### Crystals that contain silver: mean nearest-neighbour distance and net spin moment per atom

This table holds calculated values of the mean nearest-neighbour distance and net spin moment per atom for 6 crystals that contain silver. The calculations were done in VASP 6.6.1 at the PBEsol level. We should keep in mind that the mean atomic mass comes from the formula alone, not from the calculations.

```
crystal     structure  mean nearest-neighbour distance (Å)  net moment per atom (μB)  mean atomic mass (u)
EuAg5          P6/mmm                                 2.85                       1.2                115.22
MnAgPtGe        F-43m                                 2.71                       1.0                107.63
CoCuAg2Sn2       Immm                                 2.64                       0.1                 95.94
NbCoAgRu         Pmmm                                 2.64                       0.2                 90.19
Cs2FeAgCl6     P4/mmm                                 2.64                       0.5                 64.22
TiCrAgS4         Imma                                 2.40                       0.4                 48.00
```

There is a general tendency for the mean nearest-neighbour distance to be larger in crystals whose mean atomic mass is higher. EuAg5 has the largest mean nearest-neighbour distance of the table, 2.85 Å. At the other end is TiCrAgS4, with 2.40 Å.